Minimum direct gaps in a set of crystals of 5 elements

Below you'll find minimum direct gaps of 8 crystals of 5 elements, as calculated with PBEsol in GPAW. Structures came from an earlier relaxation with PBE. The column for mean atomic mass doesn't depend on the calculations at all, only on the formula.

```
crystal       structure  mean atomic mass (u)  minimum direct gap (eV)
BaSrSnPbO6          I-4                 64.69                      0.5
NaLi2HfCuSe4      P-42m                 66.09                      2.4
Mg4SiGe2SnN8         P1                 31.33                      2.4
SrCaHfTiO6        F-43m                 45.00                      2.5
BaCaTiSnO6          I-4                 44.00                      2.7
SrCaTiSnO6          I-4                 39.03                      2.8
Be2TlBO3F2          R32                 35.47                      4.7
KBe2BO3F2           R32                 17.10                      6.0
```

The largest minimum direct gap in the table belongs to KBe2BO3F2 at 6.0 eV, and the smallest to BaSrSnPbO6 at 0.5 eV. By and large, the mean atomic mass is lower for crystals whose minimum direct gap is larger.

Compare BaCaTiSnO6 with Mg4SiGe2SnN8: BaCaTiSnO6 has the larger minimum direct gap, 2.7 eV against 2.4 eV, while its mean atomic mass of 44.00 u is higher than the 31.33 u of Mg4SiGe2SnN8. Mean minimum direct gap: 2.1 eV for the 4 crystals that contain tin, 3.9 eV for all the others.